**Films that contain zinc, calculated ionisation energy, band gap and electron affinity**

For 9 films that contain zinc, SIESTA calculations at the LDA level give the ionisation energy, band gap and electron affinity shown below. The structures used here were relaxed with PBEsol in advance.

| crystal | crystal structure | film | ionisation energy (eV) | band gap (eV) | electron affinity (eV) |
|---|---|---|---|---|---|
| ZnWO4(001) | P2/c | 4.9 Å | 8.0 | 3.8 | 4.15 |
| ZrZnO3(11-20) | R3c | 10.6 Å | 6.9 | 3.2 | 3.71 |
| Zn2SeS(11-20) | R3m | 7.8 Å | 6.0 | 2.5 | 3.54 |
| MgZn3O4(010) | Cm | 4.9 Å | 6.1 | 2.1 | 4.04 |
| Zn2Cd3Se2S3(11-20) | R3m | 8.1 Å | 6.2 | 1.9 | 4.28 |
| ZnCdSe2(010) | Cm | 8.3 Å | 6.0 | 1.9 | 4.11 |
| ZnGeAsP(11-20) | R3m | 3.9 Å | 5.6 | 1.1 | 4.42 |
| ZnGeN2(100) | Pna2_1 | 13.6 Å | 5.6 | 1.1 | 4.47 |
| MnZnCdTe3(010) | Imm2 | 4.4 Å | 4.9 | 0.5 | 4.34 |

The ionisation energy is highest for ZnWO4(001), at 8.0 eV, and lowest for MnZnCdTe3(010), at 4.9 eV. A larger band gap tends to go with a higher ionisation energy. Compare Zn2SeS(11-20) with Zn2Cd3Se2S3(11-20). With 2.5 eV, Zn2SeS(11-20) has the larger band gap (against 1.9 eV), yet its ionisation energy of 6.0 eV is lower than the 6.2 eV of Zn2Cd3Se2S3(11-20). Averaged over the 3 crystals that contain oxygen, the ionisation energy is 7.0 eV. Over the remaining crystals it is 5.7 eV.